**On the density and mean nearest-neighbour distance of elemental crystals**

For 14 elemental crystals we list here the density and mean nearest-neighbour distance, which were obtained from calculations with rev-vdW-DF2, carried out in VASP.

```
crystal,structure,density (g/cm³),mean nearest-neighbour distance (Å)
Sn,Pm-3m,6.81,3.07
Rh,fcc,12.40,2.69
Ru,fcc,12.37,2.68
Ru,bcc,12.04,2.63
As,R-3m,5.67,2.56
Ge,P6_3/mmc,5.04,2.49
Cr,bcc,7.69,2.44
Br,Cmce,4.40,2.42
Co,bcc,9.11,2.41
Se,P2_1/c,4.46,2.38
P,R-3m,3.19,2.32
C,diamond,3.51,1.55
O,P3_221,2.22,1.45
N,P6_3/mmc,1.08,1.11
```

The mean nearest-neighbour distance broadly follows the density, so that crystals whose density is higher tend to have a mean nearest-neighbour distance that is larger too. A departure from this tendency is seen for Ru (bcc) and Sn. Of the two, Ru (bcc) has the higher density, 12.04 g/cm³ compared with 6.81 g/cm³, whereas its mean nearest-neighbour distance, 2.63 Å, is smaller than the 3.07 Å of Sn. Among these crystals the density is highest for Rh, at 12.40 g/cm³, and lowest for N, at 1.08 g/cm³.